## Maximum atomic spin moments of crystals of space group Ibam that contain oxygen

11 crystals of space group Ibam that contain oxygen with their maximum atomic spin moments, calculated with r2SCAN in VASP. Crystal structures relaxed with PBE+U before these calculations. The mean atomic mass is not calculated but taken from the formula.

| crystal | mean atomic mass (u) | max. spin moment of an atom (μB) |
|---|---|---|
| MnB3O6 | 18 | 4.35 |
| LiFe3O4 | 30 | 3.92 |
| Rb2Li3MnO4 | 31 | 3.53 |
| Rb2Li3FeO4 | 31 | 3.90 |
| Rb2Na3CrO4 | 36 | 2.74 |
| Rb2Na3FeO4 | 36 | 3.90 |
| Cs2Li3CrO4 | 40 | 2.74 |
| Cs2Li3CoO4 | 41 | 2.88 |
| Cs2Na3CoO4 | 46 | 2.88 |
| Tl2FeO2 | 99 | 3.61 |
| Cs2VTl3O4 | 99 | 0.00 |

Maximum atomic spin moment ranges from 0.00 μB for Cs2VTl3O4 to 4.35 μB for MnB3O6. Mostly, a crystal with a higher mean atomic mass has a smaller maximum atomic spin moment. Against the trend, Tl2FeO2 has a higher mean atomic mass than Rb2Na3CrO4, 99 u against 36 u, while its maximum atomic spin moment of 3.61 μB is larger than the 2.74 μB of Rb2Na3CrO4. Averaged over the 4 crystals that contain caesium, maximum atomic spin moment is 2.12 μB. The remaining crystals average 3.71 μB.